Table of crystals that contain sulfur with volume per atom, minimum direct gap, density and formation energy

The following table holds volume per atom, minimum direct gap, density and formation energy of 13 crystals that contain sulfur, as computed with rev-vdW-DF2 in VASP 6.6.1.

```
crystal      structure  volume per atom (Å³)  minimum direct gap (eV)  density (g/cm³)  formation energy (eV/atom)
PbSnS2            Amm2                 25.02                      0.8             6.47                       -0.61
ZnGa2S4           R-3m                 20.44                      1.0             3.87                       -0.76
ZnPbS2              Cm                 24.68                      1.7             5.66                       -0.57
WMoS4            P-3m1                 17.92                      1.5             6.30                       -1.00
Ge3SO6          P2_1/m                 14.01                      3.3             4.10                       -1.34
Pb8Te2Se3S3         Pm                 29.92                      0.4             7.79                       -0.52
Ge4Se3S           P2_1                 22.80                      1.0             5.09                       -0.28
Mo4TeSe4S3          Pm                 20.00                      1.1             6.39                       -0.75
SrBiS2F         P4/nmm                 22.83                      0.8             5.52                       -1.95
Bi6Te3Se4S2       C2/m                 30.26                      0.7             7.38                       -0.31
BiSbTe2S            Cm                 30.56                      0.5             6.72                       -0.23
Zr2Sn2Se7S        P3m1                 25.43                      0.8             5.47                       -0.89
Pb3SO6          P2_1/m                 16.53                      2.9             7.53                       -1.48
```

The table shows the volume per atom mostly running against the minimum direct gap: larger minimum direct gap, smaller volume per atom. Compare ZnPbS2 with ZnGa2S4: the minimum direct gap of ZnPbS2 is larger (1.7 eV against 1.0 eV), and still its volume per atom is larger, at 24.68 Å³ against 20.44 Å³. Mean volume per atom: 27.69 Å³ for the 4 crystals that contain tellurium, 21.07 Å³ for all others. BiSbTe2S has the largest volume per atom in the table, at 30.56 Å³, and Ge3SO6 the smallest, at 14.01 Å³.